**Calculated density and volume per atom of elemental crystals**

This table gives the density and volume per atom of 8 elemental crystals as calculated with PBE+D3(BJ) in VASP 6.6.1.

| crystal | structure | density (g/cm³) | volume per atom (Å³) |
|---|---|---|---|
| S | P4_2/mnm | 2.4 | 22.2 |
| Se | P2_1/c | 4.6 | 28.3 |
| Se | bcc | 6.7 | 19.5 |
| Mo | diamond | 7.2 | 22.0 |
| Zn | bcc | 7.5 | 14.4 |
| Cr | bcc | 7.7 | 11.2 |
| Cu | bcc | 9.3 | 11.4 |
| Pd | bcc | 11.9 | 14.8 |

Crystals with a larger volume per atom tend to have a lower density. Pd and Cr go against this tendency: Pd has the larger volume per atom (14.8 Å³ against 11.2 Å³), yet its density is higher, 11.9 g/cm³ against 7.7 g/cm³. Comparing Pd with Cr, the volume per atom is larger for Pd, but the mean atomic mass is larger as well, 106.42 u against 52.00 u. This is why Pd is the denser crystal.